### Crystals that contain gold: densities of states at the Fermi level

For 6 crystals that contain gold I calculated the densities of states at the Fermi level with PBE, using Quantum ESPRESSO 7.5, and collected the results in the table below. Only the mean atomic mass is not a result of the calculations, since it is just the formula weight divided by the number of atoms.

| crystal | structure | DOS at the Fermi level (states/eV per atom) | mean atomic mass (u) |
|---|---|---|---|
| AuSbS2 | C2/m | 0.222 | 95.7 |
| LiAuSe2 | C2/c | 0.141 | 90.5 |
| Au4SnPbP4 | Amm2 | 0.345 | 123.8 |
| AuBi4 | P4/nbm | 0.600 | 206.6 |
| AuSn | NiAs type | 0.329 | 157.8 |
| LaAuO2 | P-6m2 | 0.289 | 92.0 |

The density of states at the Fermi level ranges from 0.141 states/eV per atom for LiAuSe2 up to 0.600 states/eV per atom for AuBi4. Looking down the columns, crystals with a higher density of states at the Fermi level usually also show a higher mean atomic mass. Au4SnPbP4 and AuSn go against the trend. The density of states at the Fermi level is higher for Au4SnPbP4 (0.345 states/eV per atom versus 0.329 states/eV per atom), but the mean atomic mass of Au4SnPbP4 (123.8 u) is lower than that of AuSn (157.8 u).